## Crystals of space group Pmm2 and their calculated effective electron mass and minimum direct gap

The table below gives effective electron mass and minimum direct gap for 13 crystals of space group Pmm2. All values were obtained from mBJ calculations carried out in VASP. The calculations start from structures that had been relaxed with r2SCAN.

| crystal | electron mass (mₑ) | minimum direct gap (eV) |
|---|---|---|
| CaZr2PbO6 | 0.856 | 4.45 |
| Ta2O5 | 0.706 | 4.00 |
| KLaZr2O6 | 3.986 | 3.79 |
| Sr2HfTiO6 | 1.984 | 3.67 |
| ZrSiGe2O6 | 0.448 | 3.25 |
| KLaTi2O6 | 1.028 | 3.23 |
| ZrSn2Pb3O9 | 0.418 | 3.07 |
| MgCdSeS | 0.266 | 2.94 |
| ZrHfGe2O6 | 0.517 | 2.69 |
| ZrTiGe2O6 | 0.476 | 2.63 |
| Sc3Al2GaN6 | 0.501 | 1.91 |
| YAlIn2N4 | 0.170 | 1.40 |
| Ba2TiPbO6 | 0.280 | 1.27 |

In general, the effective electron mass is larger where the minimum direct gap is larger, with some exceptions. An example that departs from the trend is ZrSiGe2O6. Its minimum direct gap of 3.25 eV lies above the 2.69 eV of ZrHfGe2O6, yet its effective electron mass is smaller: 0.448 mₑ against 0.517 mₑ. ZrSn2Pb3O9 and Sc3Al2GaN6 also depart from the trend. Although ZrSn2Pb3O9 has the larger minimum direct gap of the two, 3.07 eV compared with 1.91 eV, its effective electron mass is smaller, 0.418 mₑ against 0.501 mₑ. Among these crystals, KLaZr2O6 has the largest effective electron mass, 3.986 mₑ, and YAlIn2N4 the smallest, 0.170 mₑ.